Here are the mean nearest-neighbour distance, formation energy, density of states near the Fermi level and density I calculated for 9 crystals that contain copper, using MS0 as implemented in VASP 6.6.1.

| crystal | mean nearest-neighbour distance (Å) | formation energy (eV/atom) | DOS within 0.2 eV of the Fermi level (states/eV per atom) | density (g/cm³) |
|---|---|---|---|---|
| Sc3CuO (Pm-3m) | 2.3510 | -1.34 | 0.95 | 4.3 |
| Al2CuRu (Cmme) | 2.5308 | -0.56 | 0.48 | 6.9 |
| InCuAu2 (P4/mmm) | 2.8348 | -0.14 | 0.29 | 14.5 |
| HfCu2Si2 (I4/mmm) | 2.3947 | -0.28 | 0.24 | 8.7 |
| CaCuSb (P6_3/mmc) | 2.7888 | -0.71 | 0.17 | 5.3 |
| CaCuAs (P6_3/mmc) | 2.6396 | -0.84 | 0.12 | 4.9 |
| Al2CoCu (Cmme) | 2.4750 | -0.43 | 0.10 | 6.1 |
| CaCuP (P6_3/mmc) | 2.5675 | -0.86 | 0.09 | 4.0 |
| Al2CuIr (Cmme) | 2.5369 | -0.72 | 0.08 | 9.8 |

The highest density belongs to InCuAu2 and the lowest density belongs to CaCuP, with values of 14.5 g/cm³ and 4.0 g/cm³. The density and the formation energy broadly go together here, so that a higher density usually comes with a higher formation energy.

An example that does not follow the pattern is Al2CuIr, whose density of 9.8 g/cm³ exceeds the 6.1 g/cm³ of Al2CoCu, while the formation energy of Al2CuIr (-0.72 eV/atom) is lower than that of Al2CoCu (-0.43 eV/atom). Among the crystals that contain calcium, of which there are 3, the mean density comes to 4.7 g/cm³. The other crystals have a mean of 8.4 g/cm³. Take CaCuP 4.0 g/cm³, CaCuAs 4.9 g/cm³, CaCuSb 5.3 g/cm³, where one element moves down its group and the rest stay the same. The density goes up at every step.